# Density of states near the Fermi level and net spin moment per atom of films that contain iron

The table below lists the density of states near the Fermi level and net spin moment per atom of 6 films that contain iron, as calculated with vdW-DF-cx in SIESTA 5.4.2. The crystal structures had been relaxed with PBE before these calculations were performed.

| crystal | crystal structure | film | DOS within 0.2 eV of the Fermi level (states/eV per atom) | net moment per atom (μB) |
|---|---|---|---|---|
| FeNi(11-20) | WC type | 8.8 Å | 1.03 | 1.73 |
| FeNi3(111) | Cu3Au type | 8.2 Å | 0.87 | 1.21 |
| YFe2B2(100) | I4/mmm | 5.4 Å | 0.67 | 0.51 |
| FeCo4(001) | Immm | 18.9 Å | 1.07 | 1.82 |
| Fe3Pt(111) | Cu3Au type | 4.3 Å | 1.20 | 2.34 |
| Fe3Ni2(001) | Immm | 20.0 Å | 0.92 | 1.83 |

For most pairs of crystals in the table, the one with the higher density of states near the Fermi level also has the larger net spin moment per atom. FeNi(11-20) and Fe3Ni2(001) illustrate that the relation is not strict: FeNi(11-20) has the higher density of states near the Fermi level of the two (1.03 states/eV per atom against 0.92 states/eV per atom), yet the smaller net spin moment per atom (1.73 μB against 1.83 μB). The largest net spin moment per atom in the table belongs to Fe3Pt(111) (2.34 μB), the smallest to YFe2B2(100) (0.51 μB).